Crystals that contain selenium and their calculated band gaps

In a series of VASP 6.6.1 calculations with HSE03, the band gaps were determined for 8 crystals that contain selenium, and the table summarizes the outcome. The geometries entering the calculations had been obtained earlier by relaxation with PBE+D3(BJ). The mean atomic mass in the table is not a result of the calculations but follows directly from the chemical formula.

| crystal | mean atomic mass (u) | band gap (eV) |
|---|---|---|
| InSb3Te3Se3 (Cm) | 110 | 0.297 |
| WSe3 (P-42_1m) | 105 | 0.000 |
| InSe (C2/m) | 97 | 1.024 |
| InSe (P-6m2) | 97 | 0.895 |
| CdSe (wurtzite) | 96 | 1.407 |
| GaInSe2 (Cm) | 86 | 1.085 |
| ZrSe2 (CdI2 type) | 83 | 0.470 |
| SiSe2 (Ibam) | 62 | 2.170 |

Crystals with a larger band gap tend to have a lower mean atomic mass, although the trend is not strict. One pair that departs from this trend is InSe (C2/m) and ZrSe2. Although the band gap of InSe (C2/m) is larger (1.024 eV compared with 0.470 eV), its mean atomic mass of 97 u is higher than the 83 u found for ZrSe2. The band gap of SiSe2, 2.170 eV, is the largest in the set, whereas that of WSe3, 0.000 eV, is the smallest.